Volume per atom, density and Poisson's ratio were calculated for 18 crystals that contain palladium with MEAM in LAMMPS and are collected below. The mean atomic mass column comes from the formula, not from the calculations.

```
crystal,structure,mean atomic mass (u),volume per atom (Å³),density (g/cm³),Poisson's ratio
Ni3Pd,Pmmm,70.6,12.05,9.73,0.322
Ni3Pd2,C2/m,77.8,12.68,10.18,0.345
NiPd3,Cu3Au type,94.5,13.99,11.22,0.366
Ni6Pd,Immm,65.5,11.58,9.39,0.312
Co5Pd3,P-6m2,76.7,12.61,10.11,0.339
FePd3,Pmmn,93.8,14.25,10.93,0.376
NiPd,P-3m1,82.6,13.12,10.45,0.344
FePd,NiAs type,81.1,13.65,9.87,0.372
Ni4Pd,C2/m,68.2,11.83,9.58,0.320
Co3Pd2,C2/m,77.9,12.63,10.25,0.303
Ni4Pd,R-3m,68.2,11.91,9.51,0.316
FePd3,I4/mmm,93.8,14.24,10.94,0.381
AlPd8,I4/mmm,97.6,14.33,11.31,0.390
NiPd,C2/m,82.6,13.08,10.48,0.352
Pd8Mo,I4/mmm,105.3,14.75,11.85,0.378
Co5Pd3,Pm,76.7,12.60,10.11,0.318
Ni2Pd,CdI2 type,74.6,12.48,9.93,0.329
Co6Pd,C2/m,65.7,11.76,9.28,0.314
```

Where the mean atomic mass is higher, the volume per atom is mostly larger too. NiPd3 and FePd3 (Pmmn) go against the trend. Mean atomic mass: 94.5 u and 93.8 u. Volume per atom: 13.99 Å³ and 14.25 Å³, so the volume per atom of NiPd3 is smaller. Crystals that contain iron: 3, mean volume per atom 14.05 Å³. All others: mean 12.76 Å³. The largest volume per atom belongs to Pd8Mo (14.75 Å³) and the smallest to Ni6Pd (11.58 Å³).